### Density, mean nearest-neighbour distance and maximum zone-centre phonon frequency without LO shift for crystals that contain aluminium

Below are 6 crystals that contain aluminium with their density, mean nearest-neighbour distance and maximum zone-centre phonon frequency without LO shift. Each value was computed in Quantum ESPRESSO 7.5 at the vdW-DF3-opt2 level.

\begin{tabular}{lrrr}
\hline
crystal & density (g/cm³) & mean nearest-neighbour distance (Å) & max. phonon at Γ, no LO shift (cm⁻¹) \\
\hline
Sc3AlO (Pm-3m) & 3.6 & 2.36 & 502.32 \\
MgAl2Se4 (R-3m) & 3.9 & 2.41 & 461.74 \\
AlGeTe3 (P-31m) & 5.4 & 2.61 & 283.46 \\
TiAlPt2 (P4/mmm) & 13.0 & 2.68 & 329.30 \\
TaAl3 (I4/mmm) & 6.8 & 2.73 & 352.98 \\
AlPbTe3 (P-31m) & 6.5 & 2.85 & 242.66 \\
\hline
\end{tabular}

In most cases, where the mean nearest-neighbour distance is larger, the maximum zone-centre phonon frequency without LO shift is lower. Compare TaAl3 and AlGeTe3. TaAl3 has the larger mean nearest-neighbour distance, 2.73 Å against 2.61 Å. Its maximum zone-centre phonon frequency without LO shift, 352.98 cm⁻¹, is still higher than the 283.46 cm⁻¹ of AlGeTe3. Top of the range in maximum zone-centre phonon frequency without LO shift: Sc3AlO, 502.32 cm⁻¹. Bottom: AlPbTe3, 242.66 cm⁻¹.